We calculated the mean nearest-neighbour distance and longitudinal speed of sound of 16 crystals of space group P4/mmm. The method was PBE, and the program was the unnamed code.

| crystal | mean nearest-neighbour distance (Å) | longitudinal speed of sound (km/s) |
|---|---|---|
| Li2MgHg | 2.9848 | 3.16 |
| NaSc2HgTe4 | 3.0132 | 3.56 |
| NaSc2AgTe4 | 2.9716 | 3.82 |
| InNi2Ag | 2.7123 | 4.56 |
| BaAl4Si3 | 2.6875 | 4.56 |
| Li2MgSb | 3.0177 | 4.73 |
| BaSnSeO2 | 2.4472 | 4.75 |
| CaMgHf2P4 | 2.6742 | 5.52 |
| TaAlRu2 | 2.6714 | 5.82 |
| Sr2NbSnO6 | 2.2072 | 6.02 |
| MnFe6Co | 2.4497 | 6.26 |
| TaNbN2 | 2.2083 | 6.44 |
| Ba2ZrNbO6 | 2.2433 | 6.62 |
| Al2CoRh | 2.5181 | 6.79 |
| BaHfAl2O6 | 2.0110 | 6.88 |
| LaTi2AgO6 | 2.1016 | 6.90 |

The mean nearest-neighbour distance is largest for Li2MgSb (3.0177 Å) and smallest for BaHfAl2O6 (2.0110 Å). Crystals with a higher longitudinal speed of sound mostly have a smaller mean nearest-neighbour distance. There are exceptions. Among the departures from this tendency is Al2CoRh. Its longitudinal speed of sound of 6.79 km/s exceeds the 6.02 km/s of Sr2NbSnO6, whereas its mean nearest-neighbour distance (2.5181 Å) is larger than the 2.2072 Å found for Sr2NbSnO6. A further case does not fit either. For Li2MgSb the longitudinal speed of sound is 4.73 km/s, and for NaSc2AgTe4 it is 3.82 km/s. The longitudinal speed of sound of Li2MgSb is therefore higher. Its mean nearest-neighbour distance, however, is larger: 3.0177 Å for Li2MgSb and 2.9716 Å for NaSc2AgTe4.